We take 18 crystals of space group Cm and compare their band gaps, calculated with vdW-DF-C09 using SIESTA 5.4.2. We used structures already relaxed with PBE+D3(BJ) and did not relax them again. No calculation is needed for the mean atomic mass, since the formula fixes it.

| crystal | band gap (eV) | mean atomic mass (u) |
|---|---|---|
| Hf2TeSe3 | 0.000 | 120.2 |
| W2SeS3 | 0.870 | 90.5 |
| Hf2TiTe3Se3 | 0.000 | 113.8 |
| WSeS | 0.906 | 98.3 |
| WMo3S8 | 0.779 | 60.7 |
| Sn4Se5S3 | 0.599 | 80.5 |
| Mo2SeS3 | 0.742 | 61.2 |
| Ga3Se2S | 0.976 | 66.5 |
| VFeTe2S2 | 0.000 | 71.0 |
| Sb4Te3S3 | 0.525 | 96.6 |
| WMoSe4 | 0.843 | 99.3 |
| NbWS4 | 0.000 | 67.5 |
| Pt3TeSe4S | 0.000 | 117.9 |
| NbWMoS6 | 0.000 | 62.8 |
| ZrHf3Se2S6 | 0.417 | 81.4 |
| Bi2Sb2Te3Se3 | 0.226 | 128.1 |
| HfPt2Se5S | 0.153 | 110.6 |
| NbMoS4 | 0.000 | 52.8 |

For the 3 crystals that contain niobium, the mean band gap comes to 0.000 eV. The others average 0.469 eV. In this table, band gap and mean atomic mass show no clear relation.